**Calculated net spin moment per atom and density of states near the Fermi level of crystals that contain titanium**

For 8 crystals that contain titanium, the net spin moment per atom and density of states near the Fermi level were computed with revTPSS using VASP, and the results are given in the table. The calculations start from structures previously relaxed with PBEsol.

<table>
<tr><th>crystal</th><th>net moment per atom (μB)</th><th>DOS within 0.2 eV of the Fermi level (states/eV per atom)</th></tr>
<tr><td>TiCu (CsCl type)</td><td>0.454</td><td>0.713</td></tr>
<tr><td>TiCu2Pd (P4/mmm)</td><td>0.333</td><td>1.237</td></tr>
<tr><td>TiCo3Pt3Mo (P-4m2)</td><td>0.188</td><td>0.679</td></tr>
<tr><td>Hf2Ti2VN5 (Imm2)</td><td>0.116</td><td>0.456</td></tr>
<tr><td>Ba2TiRuO6 (Pmm2)</td><td>0.075</td><td>0.341</td></tr>
<tr><td>TiNbSn2O6 (P4/mmm)</td><td>0.044</td><td>0.261</td></tr>
<tr><td>TiNbCo6 (P-6m2)</td><td>0.000</td><td>0.935</td></tr>
<tr><td>TiFe2BiO6 (R3)</td><td>0.000</td><td>0.693</td></tr>
</table>

Within this set, the density of states near the Fermi level does not follow the net spin moment per atom in any recognizable way. Separating the 3 crystals that contain oxygen from the rest gives mean density of states near the Fermi level values of 0.432 states/eV per atom and 0.804 states/eV per atom respectively. Of the crystals listed, TiCu2Pd has the highest density of states near the Fermi level, at 1.237 states/eV per atom, and TiNbSn2O6 has the lowest, at 0.261 states/eV per atom.